The table lists the band gap and electron affinity of 11 films with (11-20) faces that contain arsenic. All values were calculated with r2SCAN in the unnamed code.

```
crystal             crystal structure    film  band gap (eV)  electron affinity (eV)
Al4Sb3As(11-20)                   R3m  10.7 Å           0.87                    4.31
CsCd4As3(11-20)                  R-3m   6.7 Å           0.29                    3.81
AlIn4Sb3As2(11-20)                R3m   9.0 Å           1.14                    3.85
ZnSnSbAs(11-20)                   R3m   8.5 Å           0.47                    4.42
AlGa2SbAs2(11-20)                P3m1   6.2 Å           0.47                    4.77
Ga5As3P2(11-20)                   R3m   7.9 Å           1.37                    3.99
Cs4CdAsP(11-20)                   R3m  15.5 Å           0.70                    1.68
Ga2In3As3P2(11-20)                R3m   6.2 Å           0.74                    4.56
Ga3InSb2As2(11-20)               P3m1  10.7 Å           0.89                    4.01
AlInBiAs(11-20)                   R3m  20.1 Å           0.41                    4.28
Al3InSb3As(11-20)                 R3m   8.7 Å           0.79                    4.06
```

- Among these crystals, the electron affinity is largest for AlGa2SbAs2(11-20) (4.77 eV). It is smallest for Cs4CdAsP(11-20) (1.68 eV).
- The electron affinity does not follow the band gap in any clear way here.
- 3 crystals in the table contain phosphorus. Their mean electron affinity is 3.41 eV. The mean for the other crystals is 4.19 eV.